The following table holds 14 films that contain antimony. For each of them the surface energy and mean nearest-neighbour distance were calculated with PET-MAD-S 1.6, and the program used was UPET.

| crystal | crystal structure | film | surface energy (J/m²) | mean nearest-neighbour distance (Å) |
|---|---|---|---|---|
| Al4SbAsP2(11-20) | R3m | 4.1 Å | 0.620 | 2.3653 |
| CuSbSe2(010) | Pnma | 10.1 Å | 0.293 | 2.4138 |
| Al4SbAs2P(11-20) | P3m1 | 10.2 Å | 0.651 | 2.4299 |
| SbAsTe2S(010) | C2/m | 6.1 Å | 0.296 | 2.5517 |
| AlSb(110) | zinc blende | 4.4 Å | 0.556 | 2.6131 |
| Al2In3Sb3As2(100) | Imm2 | 8.9 Å | 0.541 | 2.6252 |
| AlIn2Sb2As(11-20) | P3m1 | 6.6 Å | 0.494 | 2.6459 |
| BaCdSbF(100) | P4/nmm | 4.6 Å | 0.548 | 2.6561 |
| Li2InSbSe4(100) | I-4m2 | 13.9 Å | 0.254 | 2.6942 |
| GaSb(100) | I-4m2 | 13.6 Å | 0.441 | 2.8136 |
| BaZnPdSb2(110) | P4/nmm | 9.5 Å | 0.632 | 2.8485 |
| ZrSb(001) | P2_13 | 8.4 Å | 1.123 | 2.9024 |
| GeSb2Te4(10-11) | R-3m | 3.7 Å | 0.348 | 2.9074 |
| BaCd2Sb2(10-11) | P-3m1 | 3.7 Å | 0.365 | 2.9486 |

Of all the crystals in the table, ZrSb(001) has the highest surface energy, 1.123 J/m², and Li2InSbSe4(100) the lowest, 0.254 J/m². Knowing the mean nearest-neighbour distance of a crystal in this table tells us little about its surface energy. The mean nearest-neighbour distance hardly differs between ZrSb(001) (2.9024 Å) and GeSb2Te4(10-11) (2.9074 Å). Their surface energies, however, are quite different, 1.123 J/m² against 0.348 J/m².